**Computed net spin moment per atom and formation energy of crystals of space group P2/m**

The table lists net spin moment per atom and formation energy for 11 crystals of space group P2/m, calculated at the PBEsol level with the unnamed code.

```
crystal    net moment per atom (μB)  formation energy (eV/atom)
MnFe5                         1.868                        0.03
Fe5CoNi4                      1.625                       -0.03
Co3Ni5                        1.021                        0.00
Cr3MoAs4                      0.890                       -0.12
Cr3CoAs4                      0.850                       -0.15
CoCu                          0.770                        0.14
Co3Ni2Cu3                     0.739                        0.11
NaCr2S4                       0.716                       -0.81
CoNi4Ru3                      0.357                        0.15
FeNiP4                        0.092                       -0.57
CrMoAs4                       0.000                       -0.06
```

The net spin moment per atom appears unrelated to the formation energy within this set. Crystals that contain iron (3 in total) average 1.195 μB in net spin moment per atom, the others 0.668 μB. The net spin moment per atom is largest for MnFe5, at 1.868 μB, and smallest for CrMoAs4, at 0.000 μB.